Below are layer spacing, effective electron mass and band gap of 8 sheets that contain zirconium. The values come from r2SCAN+D3(BJ) calculations run in VASP.

```
crystal,form,layer spacing (Å),electron mass (mₑ),band gap (eV)
ZrS2,5 layers,5.845,0.545,1.29
ZrSeS,5 layers,6.031,0.487,0.81
ZrHf3Se3S5,2 layers,6.051,0.395,1.01
ZrSn3Se8,2 layers,6.231,0.299,0.57
ZrHf2TiBr4N4,2 layers,8.610,0.374,1.49
ZrBrN,2 layers,8.716,0.339,2.24
ZrNCl,2 layers,9.221,0.542,2.13
ZrIN,2 layers,9.508,0.303,1.72
```

- At the top of the band gap range is ZrBrN with 2.24 eV. At the bottom is ZrSn3Se8 with 0.57 eV.
- The table shows a tendency for band gap to follow layer spacing. Crystals with a larger layer spacing mostly have a larger band gap.
- Compare ZrSn3Se8 and ZrS2: layer spacing is 6.231 Å and 5.845 Å, band gap is 0.57 eV and 1.29 eV. So ZrSn3Se8 has the larger layer spacing but the smaller band gap.
- ZrHf2TiBr4N4 (8.610 Å) and ZrBrN (8.716 Å) are close in layer spacing, yet their band gap is 1.49 eV and 2.24 eV.
- Averaged over the 3 crystals that contain selenium, band gap is 0.80 eV. Over the remaining crystals it is 1.77 eV.